### Tantalum vacancies in crystals that contain selenium, calculated defect formation energy and density of states near the Fermi level

Below are 16 tantalum vacancies in crystals that contain selenium with their defect formation energy and density of states near the Fermi level. All values were calculated with PBE+D3(BJ) using VASP 6.6.1.

```
crystal    crystal structure                                                                defect  defect formation energy (eV)  DOS within 0.4 eV of the Fermi level (states/eV per atom)
TaSe2               P6_3/mmc                            Ta vacancy (site 1 of 2), cell of 35 atoms                           1.4                                                      0.588
TaNbSe3S                P3m1                                          Ta vacancy, cell of 23 atoms                           4.0                                                      0.585
TaSeS                   P3m1                            Ta vacancy (site 4 of 4), cell of 35 atoms                           4.1                                                      0.558
Ta3NbSe8               P-6m2                            Ta vacancy (site 2 of 2), cell of 35 atoms                           4.3                                                      0.550
TaVSe4                 P-6m2                                          Ta vacancy, cell of 23 atoms                           4.0                                                      0.526
Ta2Se3S                 P3m1                           Ta vacancy (next to 6 Se), cell of 23 atoms                           3.5                                                      0.514
Ta3MoSe8                  Cm                            Ta vacancy (site 1 of 3), cell of 23 atoms                           4.0                                                      0.494
Ta2Se                 P4/nmm                            Ta vacancy (8-fold site), cell of 23 atoms                           1.2                                                      0.482
TaSnSe4                 P2/m                                          Ta vacancy, cell of 23 atoms                           3.7                                                      0.378
TaPtSe2S2              P-3m1                                          Ta vacancy, cell of 23 atoms                           3.4                                                      0.322
TaSnSe2S2               P3m1                                          Ta vacancy, cell of 23 atoms                           3.4                                                      0.301
TaMoSe4                P-6m2                                          Ta vacancy, cell of 23 atoms                           4.0                                                      0.300
TaWSe4                 P-6m2                                          Ta vacancy, cell of 23 atoms                           4.0                                                      0.288
TaWSe2S2                P3m1                                          Ta vacancy, cell of 23 atoms                           4.4                                                      0.251
TaMoSe3S                P3m1                                          Ta vacancy, cell of 23 atoms                           3.8                                                      0.246
TaMoSe2S2              P-6m2  Ta vacancy, −3% biaxial strain in the (0001) plane, cell of 23 atoms                           2.9                                                      0.228
```

The highest density of states near the Fermi level in the table belongs to the Ta vacancy in TaSe2 (0.588 states/eV per atom), the lowest to the Ta vacancy in TaMoSe2S2 (0.228 states/eV per atom). No clear link between defect formation energy and density of states near the Fermi level appears here. The 4 crystals that contain molybdenum have a mean density of states near the Fermi level of 0.317 states/eV per atom, the others one of 0.445 states/eV per atom.

Convention: defects are neutral, and the reference for added or removed atoms is the pure elements.